Calculation of band gaps for crystals with the half-Heusler structure

For 6 crystals with the half-Heusler structure, the band gaps were calculated with LDA using FLEUR MaX-R8.1, and the values are given below. All calculations were performed on structures previously relaxed with PBEsol. The mean atomic mass in the table is not a result of the calculations but follows from the formula. Measured band gaps are usually larger than those calculated with LDA.

```
crystal  band gap (eV)  mean atomic mass (u)
TiNF              1.49                 26.96
TiPtSi            0.88                 90.34
TiPtGe            0.86                105.19
TiPtSn            0.79                120.55
ErZnPb            0.00                146.61
YPtBi             0.00                164.32
```

A tendency is seen for the band gap to fall as the mean atomic mass rises: a higher mean atomic mass mostly goes with a smaller band gap. The band gap is seen to fall at every step of the series TiPtSi 0.88 eV, TiPtGe 0.86 eV, TiPtSn 0.79 eV, in which a single element is replaced by the next one down its group.